Work function and density of states near the Fermi level of films that contain platinum

Values of work function and density of states near the Fermi level for 11 films that contain platinum. They were calculated in GPAW with local orbitals with PBE.

```
crystal	crystal structure	film	work function (eV)	DOS within 0.2 eV of the Fermi level (states/eV per atom)
PdPt(101)	P4/mmm	9.1 Å	5.488	2.0
Al4CuPt(100)	I422	9.2 Å	4.138	0.3
Hf4PtSi3(10-10)	–	13 Å, Pt at the surface	4.233	0.5
Pt2SiGe(100)	Pmn2_1	9.1 Å	4.840	0.4
CuPt(10-10)	R-3m	4.7 Å	5.225	0.9
PtIrSi2(001)	P2_1/m	18.3 Å	4.687	0.2
PtTeSe(11-20)	P-3m1	7.8 Å	4.924	0.6
Cu2Pt(001)	–	11 Å, Pt at the surface	5.702	0.7
CoPtSi4(11-20)	R-3m	5.9 Å	4.864	0.5
PtAs2(10-11)	P-3m1	10.5 Å	4.653	0.4
HfPtSi2(100)	Pmn2_1	6.2 Å	4.398	0.4
```

There is a tendency here. Crystals with a higher density of states near the Fermi level usually have a larger work function. An example that breaks the trend is Hf4PtSi3(10-10), whose density of states near the Fermi level of 0.5 states/eV per atom is higher than the 0.2 states/eV per atom of PtIrSi2(001), but whose work function of 4.233 eV is smaller than the 4.687 eV of PtIrSi2(001). PdPt(101) has the highest density of states near the Fermi level in the table, 2.0 states/eV per atom. PtIrSi2(001) has the lowest density of states near the Fermi level, 0.2 states/eV per atom.